Using the unnamed code with r2SCAN, we computed the mean nearest-neighbour distance and density of states near the Fermi level for a set of 12 films that contain tantalum, listed in the table that follows.

| crystal | crystal structure | film | mean nearest-neighbour distance (Å) | DOS within 0.2 eV of the Fermi level (states/eV per atom) |
|---|---|---|---|---|
| Ta4WMo5(110) | P4/mmm | 4.5 Å | 2.63 | 1.24 |
| Ta2NbSi2Ge4(001) | C222 | 6.7 Å | 2.62 | 0.92 |
| Ta4W(100) | I4/m | 7.3 Å | 2.71 | 0.89 |
| TaNb4Ru5(100) | C2/m | 6.6 Å | 2.59 | 0.81 |
| Ti3Ta2Si10(001) | – | 11 Å, Ta at the surface | 2.54 | 0.66 |
| TiTaSi4(110) | F222 | 6.2 Å | 2.44 | 0.57 |
| TaSi2(11-20) | P6_222 | 4.0 Å | 2.52 | 0.57 |
| TaNbC2(11-20) | R-3m | 4.7 Å | 2.17 | 0.51 |
| HfTa2Si6(001) | C222 | 19.9 Å | 2.58 | 0.38 |
| TaC(110) | rock salt | 14.1 Å | 2.18 | 0.36 |
| Ta2NbC3(001) | Immm | 18.9 Å | 2.19 | 0.35 |
| HfTa2C3(001) | Immm | 19.2 Å | 2.22 | 0.26 |

- The density of states near the Fermi level spans from 0.26 states/eV per atom for HfTa2C3(001) up to 1.24 states/eV per atom for Ta4WMo5(110).
- As a rule, though not without exceptions, a crystal with a larger mean nearest-neighbour distance in this table also has a higher density of states near the Fermi level.
- An exception to this trend shows up with HfTa2C3(001) and TaNbC2(11-20). Although HfTa2C3(001) has the larger mean nearest-neighbour distance of the two (2.22 Å against 2.17 Å), its density of states near the Fermi level is lower, at 0.26 states/eV per atom against 0.51 states/eV per atom.
- The 4 crystals that contain carbon have a mean density of states near the Fermi level of 0.37 states/eV per atom, compared with 0.76 states/eV per atom for the rest.